**Band gaps across a set of crystals that contain sulfur**

The entries of the following table give the band gaps of 8 crystals that contain sulfur, as computed with PBEsol+D3(BJ) in Quantum ESPRESSO. The crystal structures used here had been relaxed beforehand with PBE. The mean atomic mass given in the table is not a calculated result but follows directly from the chemical formula.

| crystal | band gap (eV) | mean atomic mass (u) |
|---|---|---|
| Mg2SeS (P4/mmm) | 2.1 | 39.9 |
| ZnS (NiAs type) | 0.3 | 48.7 |
| ZnS (wurtzite) | 1.9 | 48.7 |
| ZnS (P6_3mc) | 1.9 | 48.7 |
| LiAgS (half-Heusler) | 0.4 | 49.0 |
| Mg3Zn3Se5S (Cm) | 1.5 | 58.0 |
| CdS (P6_3mc) | 0.9 | 72.2 |
| HgS (P6_3mc) | 0.0 | 116.3 |

At 2.1 eV, the band gap of Mg2SeS is largest among these crystals, and at 0.0 eV, that of HgS is smallest. In these crystals, a higher mean atomic mass generally goes along with a smaller band gap. Comparing Mg3Zn3Se5S with ZnS (NiAs type) shows a departure from the tendency: Mg3Zn3Se5S has the higher mean atomic mass (58.0 u versus 48.7 u) but the larger band gap (1.5 eV versus 0.3 eV). Comparing ZnS (wurtzite) with LiAgS is instructive here: their mean atomic mass differs only slightly, 48.7 u against 49.0 u, while their band gap is clearly different, 1.9 eV against 0.4 eV. With PBEsol+D3(BJ), calculated band gaps tend to come out smaller than measured band gaps.